Below are the isotopically pure lattice thermal conductivity at 300 K and transverse speed of sound of 6 crystals of space group Imm2 that contain phosphorus. All values come from PET-MAD-S 1.6 calculations run in UPET 0.3.1.

| crystal | lattice thermal conductivity at 300 K, single isotopes (W/(m K)) | transverse speed of sound (km/s) |
|---|---|---|
| Al2GaP3 | 43.53 | 4.0 |
| Al3AsP2 | 52.96 | 4.0 |
| Al2Ga2InP5 | 30.42 | 3.5 |
| Al5As4P | 50.51 | 3.5 |
| Ga5As4P | 28.04 | 2.9 |
| In5As4P | 21.53 | 2.1 |

Looking across the table, isotopically pure lattice thermal conductivity at 300 K and transverse speed of sound tend to rise together, although the trend is not strict. The trend does not hold for Al5As4P and Al2GaP3. Although Al5As4P has the higher isotopically pure lattice thermal conductivity at 300 K (50.51 W/(m K) against 43.53 W/(m K)), its transverse speed of sound is lower: 3.5 km/s against 4.0 km/s.

With one element moving down its group, the isotopically pure lattice thermal conductivity at 300 K falls throughout: Al5As4P 50.51 W/(m K), Ga5As4P 28.04 W/(m K), In5As4P 21.53 W/(m K). For isotopically pure lattice thermal conductivity at 300 K, the range runs from 21.53 W/(m K) for In5As4P up to 52.96 W/(m K) for Al3AsP2.